Values of density and Debye temperature obtained for crystals of space group R-3m that contain boron

This section records the density and Debye temperature calculated for 13 crystals of space group R-3m that contain boron. All values came from PBEsol calculations carried out in VASP.

```
crystal  density (g/cm³)  elastic Debye temperature (K)
Ta2WB6             12.59                            610
Zr2VB6              5.87                            963
Lu2YB6              8.28                            670
YHf2B6              9.10                            746
Zr2NbB6             6.45                            925
Zr2TaB6             8.15                            821
ZrAl2B6             4.21                            858
YPt3B              14.45                            234
Ta2NbB6            10.58                            722
Hf2TiB6             9.29                            813
Ta2MoB6            10.80                            673
NbV2B6              5.83                           1031
HfTi2B6             7.04                            958
```

Of the crystals in the table, NbV2B6 had the highest Debye temperature, at 1031 K, and YPt3B the lowest, at 234 K. Crystals with a higher Debye temperature tended to have a lower density.

Compared with ZrAl2B6, Zr2VB6 had a higher Debye temperature, 963 K against 858 K, and yet a higher density, 5.87 g/cm³ against 4.21 g/cm³, contrary to the tendency. Ta2NbB6 and Lu2YB6 formed another exception. Even though Ta2NbB6 showed a higher Debye temperature than Lu2YB6 (722 K and 670 K), the density calculated for Ta2NbB6, 10.58 g/cm³, was higher than the 8.28 g/cm³ calculated for Lu2YB6. Splitting the table gave a mean Debye temperature of 550 K for the 3 crystals that contain yttrium and of 837 K for the others.